# Longitudinal speed of sound, Young's modulus, Debye temperature and Poisson's ratio across crystals of four elements

The table below covers 17 crystals of four elements and gives the longitudinal speed of sound, Young's modulus, Debye temperature and Poisson's ratio of each. MACE-MPA-0 calculations in MACE supply every value.

\begin{tabular}{lrrrr}
\hline
crystal & longitudinal speed of sound (km/s) & Young's modulus (GPa) & elastic Debye temperature (K) & Poisson's ratio \\
\hline
HfTa2WC4 (R3m) & 6.62 & 503.1 & 551.4 & 0.2677 \\
TiSi2GeO8 (Imm2) & 9.77 & 377.3 & 906.8 & 0.2372 \\
Hf2NbCN2 (I4mm) & 6.38 & 365.3 & 511.8 & 0.2853 \\
ZrHfTiN3 (I4mm) & 7.09 & 336.0 & 569.0 & 0.2916 \\
TiNbSi2Ge2 (C2) & 7.21 & 275.3 & 564.3 & 0.2342 \\
Ca2AlRuO6 (Fm-3m) & 7.72 & 198.0 & 610.9 & 0.3016 \\
Al3InCd2O8 (R-3m) & 6.52 & 170.1 & 500.2 & 0.3133 \\
AlGaIn2N4 (P-42m) & 6.02 & 163.5 & 456.6 & 0.2931 \\
Sc2Ga5InN8 (P-42m) & 6.22 & 154.9 & 473.1 & 0.2980 \\
La5Y3H8O8 (P-4m2) & 5.85 & 143.2 & 445.1 & 0.2729 \\
PdPt3SiGe3 (Pm) & 4.17 & 128.8 & 263.9 & 0.3505 \\
MgGeSn2O6 (R3) & 5.67 & 113.0 & 390.9 & 0.3507 \\
PdPt3Bi3Sb5 (P1) & 3.51 & 91.1 & 204.4 & 0.3265 \\
SrLi3AuSb2 (R3m) & 3.40 & 48.4 & 210.4 & 0.3111 \\
AlGa3Bi3P (Pmm2) & 3.32 & 45.4 & 177.4 & 0.3392 \\
LaScB2Se6 (R-3) & 4.05 & 43.2 & 216.2 & 0.3577 \\
InBiSbAs (R3m) & 2.78 & 32.5 & 137.2 & 0.3745 \\
\hline
\end{tabular}

The table's highest Young's modulus belongs to HfTa2WC4 (503.1 GPa), its lowest to InBiSbAs (32.5 GPa). In most cases, a crystal whose Young's modulus is higher also has a higher Debye temperature. Compare HfTa2WC4 with Ca2AlRuO6: HfTa2WC4 has a higher Young's modulus (503.1 GPa against 198.0 GPa), and still its Debye temperature is lower (551.4 K against 610.9 K).